## The gap between filled and empty levels and maximum shift of a host atom of point defects in crystals that contain oxygen from calculation

I calculated the gap between filled and empty levels and maximum shift of a host atom of 13 point defects in crystals that contain oxygen with r2SCAN+D3(BJ)-ATM, using the unnamed plane-wave code, and collect the results in the table below.

<table>
<tr><th>crystal</th><th>crystal structure</th><th>defect</th><th>gap between filled and empty levels (eV)</th><th>max. shift of a host atom (Å)</th></tr>
<tr><td>ZrHf2TiO8</td><td>P-42m</td><td>Cu interstitial, cell of 49 atoms</td><td>0.00</td><td>0.14</td></tr>
<tr><td>Ga3InCu4O8</td><td>P2/m</td><td>In-on-Ga antisite (site 2 of 3), cell of 32 atoms</td><td>1.06</td><td>0.15</td></tr>
<tr><td>Ca2VO3</td><td>C2/m</td><td>Ca vacancy, cell of 47 atoms</td><td>0.02</td><td>0.18</td></tr>
<tr><td>GaCuO2</td><td>R-3m</td><td>Ga vacancy, cell of 27 atoms</td><td>0.00</td><td>0.20</td></tr>
<tr><td>GeO2</td><td>P3_221</td><td>Ge vacancy, cell of 26 atoms</td><td>1.30</td><td>0.25</td></tr>
<tr><td>ThHf2O6</td><td>P-31m</td><td>Hf interstitial, cell of 28 atoms</td><td>0.45</td><td>0.28</td></tr>
<tr><td>In2O3</td><td>R-3c</td><td>H interstitial, cell of 41 atoms</td><td>0.00</td><td>0.28</td></tr>
<tr><td>Cd2SnO4</td><td>Pbam</td><td>Cd interstitial, cell of 29 atoms</td><td>0.00</td><td>0.33</td></tr>
<tr><td>Y2Si2O7</td><td>C2/m</td><td>Y vacancy, cell of 32 atoms</td><td>0.20</td><td>0.61</td></tr>
<tr><td>ZnSn3O4</td><td>P-1</td><td>Sn vacancy (site 3 of 3), cell of 31 atoms</td><td>0.30</td><td>0.68</td></tr>
<tr><td>GeSnO4</td><td>Cmmm</td><td>O interstitial, cell of 25 atoms</td><td>2.11</td><td>0.70</td></tr>
<tr><td>LaYTa2O8</td><td>C2</td><td>Ta vacancy (site 1 of 2), cell of 23 atoms</td><td>0.93</td><td>1.83</td></tr>
<tr><td>YBiTeO2</td><td>I4mm</td><td>Y interstitial, cell of 26 atoms</td><td>0.00</td><td>2.16</td></tr>
</table>

The gaps between filled and empty levels and maximum shifts of a host atom in the table do not vary together in any evident manner.